The mean nearest-neighbour distance, Young's modulus and Debye temperature of the 15 crystals of space group Pm that contain silicon in the following table are calculated values, obtained with MACE-MPA-0 as implemented in MACE.

```
crystal        mean nearest-neighbour distance (Å)  Young's modulus (GPa)  elastic Debye temperature (K)
NiPdIr2SiGe3                                 2.446                    163                          320.3
TiPt7Si8                                     2.441                    170                          321.7
Pt4Si3Ge                                     2.440                    165                          296.0
NiPd4Pt3Si8                                  2.416                    171                          361.7
CoPt3Si2Ge2                                  2.413                    170                          315.4
CoPt5Si2Ge                                   2.400                    122                          237.3
NiPtIr2Si4                                   2.393                    227                          387.8
Ni3RuSiGe3                                   2.375                    161                          387.3
CoPd2PtSi4                                   2.372                    183                          391.0
Co3NiSi2                                     2.308                    256                          543.2
HfSiGe2O8                                    1.879                    323                          676.2
ZrSi3GeSnN8                                  1.822                    112                          440.4
ZrHfSiGeO8                                   1.800                    142                          444.0
ZrSi3Ge2N8                                   1.790                    112                          452.9
Zr3Si4SnS2O14                                1.758                    125                          476.4
```

The Debye temperature and the mean nearest-neighbour distance tend to move in opposite directions: where the Debye temperature is higher, the mean nearest-neighbour distance is mostly smaller. The tendency does not hold for every pair. TiPt7Si8 has the higher Debye temperature (321.7 K against 237.3 K for CoPt5Si2Ge), yet its mean nearest-neighbour distance of 2.441 Å is larger than that of CoPt5Si2Ge, at 2.400 Å. At one end of the range stands NiPdIr2SiGe3, whose mean nearest-neighbour distance of 2.446 Å is the largest in the table, and at the other end Zr3Si4SnS2O14, with 1.758 Å.